### Calculated minimum direct gaps of crystals of space group Pmmm

Calculations with HSE06@PBE in GPAW 26.7.0 yield the minimum direct gaps of 8 crystals of space group Pmmm, which the table collects. The geometries come from an earlier relaxation with PBEsol. The column of mean atomic mass follows from the chemical formula and was not calculated.

```
crystal,minimum direct gap (eV),mean atomic mass (u)
NaZnHF2,5.99,25.5
NaZnHCl2,4.82,32.1
YAl2InN4,2.35,39.2
Zr3HfO8,5.45,48.3
NaZnHBr2,3.51,49.8
NaZnHI2,1.90,68.6
K2SnPbIBr5,1.03,93.1
Rb2SnPbIBr5,1.06,102.3
```

No crystal here exceeds NaZnHF2 in minimum direct gap, and none falls below K2SnPbIBr5. A higher mean atomic mass is, for the most part, accompanied by a smaller minimum direct gap. The tendency does not hold for Zr3HfO8 and NaZnHCl2. Although Zr3HfO8 has a higher mean atomic mass (48.3 u, compared with 32.1 u), its minimum direct gap is larger: 5.45 eV against 4.82 eV. Averaged over the 3 crystals that contain iodine, the minimum direct gap is 1.33 eV. Over the remaining crystals it is 4.42 eV. One element changing down its group gives the series NaZnHF2 5.99 eV, NaZnHCl2 4.82 eV, NaZnHBr2 3.51 eV, NaZnHI2 1.90 eV, and in it the minimum direct gap falls without interruption.